**Maximum zone-centre phonon frequency without LO shift and density of crystals of space group C2**

The table below gives maximum zone-centre phonon frequency without LO shift and density for 12 crystals of space group C2, calculated with PET-OMAD-S using UPET.

\begin{tabular}{lrr}
\hline
crystal & max. phonon at Γ, no LO shift (cm⁻¹) & density (g/cm³) \\
\hline
Sc4AlGaN6 & 671.41 & 4.79 \\
Sc6AlGaN8 & 669.12 & 4.68 \\
In4SeS5 & 327.32 & 5.15 \\
W3Mo5 & 250.82 & 13.83 \\
Sb4Te3Se3 & 183.41 & 6.30 \\
ZrSi5Ge6 & 382.59 & 4.11 \\
Cu2NCl & 573.16 & 5.21 \\
MgHgSnSe2S2 & 336.40 & 5.04 \\
BiSbTe2Se & 177.64 & 7.32 \\
YSc4AlN6 & 661.94 & 4.66 \\
ScInN2 & 576.70 & 6.56 \\
Ga9Pb & 185.34 & 7.15 \\
\hline
\end{tabular}

W3Mo5 has the highest density in the table, at 13.83 g/cm³. The lowest density belongs to ZrSi5Ge6, at 4.11 g/cm³. The maximum zone-centre phonon frequency without LO shift and the density mostly move in opposite directions: a higher maximum zone-centre phonon frequency without LO shift usually comes with a lower density.

Compare Sc4AlGaN6 with ZrSi5Ge6. Although Sc4AlGaN6 has the higher maximum zone-centre phonon frequency without LO shift (671.41 cm⁻¹, against 382.59 cm⁻¹), its density of 4.79 g/cm³ is higher than the 4.11 g/cm³ of ZrSi5Ge6. The same happens for ScInN2 and In4SeS5. Although ScInN2 has a higher maximum zone-centre phonon frequency without LO shift (576.70 cm⁻¹, against 327.32 cm⁻¹ for In4SeS5), its density is higher, at 6.56 g/cm³ compared with 5.15 g/cm³.